For 6 crystals of space group C2/m, we calculated the density of states near the Fermi level, band gap and mean nearest-neighbour distance using r2SCAN as implemented in the unnamed plane-wave code, and the results are collected here.

```
crystal   DOS within 0.2 eV of the Fermi level (states/eV per atom)  band gap (eV)  mean nearest-neighbour distance (Å)
TiAl                                                          0.622            0.0                               2.7441
InSb                                                          0.501            0.0                               3.2437
CaCu2Sn2                                                      0.345            0.0                               2.6685
Ta2Nb3C5                                                      0.324            0.0                               2.2235
Nb4AlN5                                                       0.293            0.0                               2.0646
In4PIO4                                                       0.260            0.0                               2.2601
```

The density of states near the Fermi level and the mean nearest-neighbour distance broadly rise together: where the density of states near the Fermi level is higher, the mean nearest-neighbour distance is mostly larger. The trend does not hold for TiAl and InSb. Although TiAl has the higher density of states near the Fermi level (0.622 states/eV per atom versus 0.501 states/eV per atom), its mean nearest-neighbour distance of 2.7441 Å is smaller than the 3.2437 Å of InSb.